Values of volume per atom and density of states near the Fermi level in crystals of three elements

For 8 crystals of three elements, we calculated the volume per atom and density of states near the Fermi level with PBEsol, using GPAW 26.7.0. The results are collected in the table below.

```
crystal            volume per atom (Å³)  DOS within 0.2 eV of the Fermi level (states/eV per atom)
W3MoC4 (Imm2)                    10.252                                                       0.16
CaBe2Ge2 (P4/nmm)                15.662                                                       0.17
Li2CdSi (Heusler)                15.427                                                       0.33
Al4CoNi3 (Pm)                    11.961                                                       0.41
Ag2AuSn (P-6m2)                  21.089                                                       0.43
LaRu2Ge2 (I4/mmm)                18.362                                                       0.47
LuMg6Hf (P-6m2)                  22.213                                                       0.62
Nb6InPb (Pm-3)                   18.360                                                       1.48
```

Crystals with a larger volume per atom mostly show a higher density of states near the Fermi level too, although not every pair need follow this. CaBe2Ge2 and Al4CoNi3 run against this pattern. CaBe2Ge2 has the larger volume per atom (15.662 Å³ vs. 11.961 Å³), and still its density of states near the Fermi level, 0.17 states/eV per atom, is lower than the 0.41 states/eV per atom found for Al4CoNi3.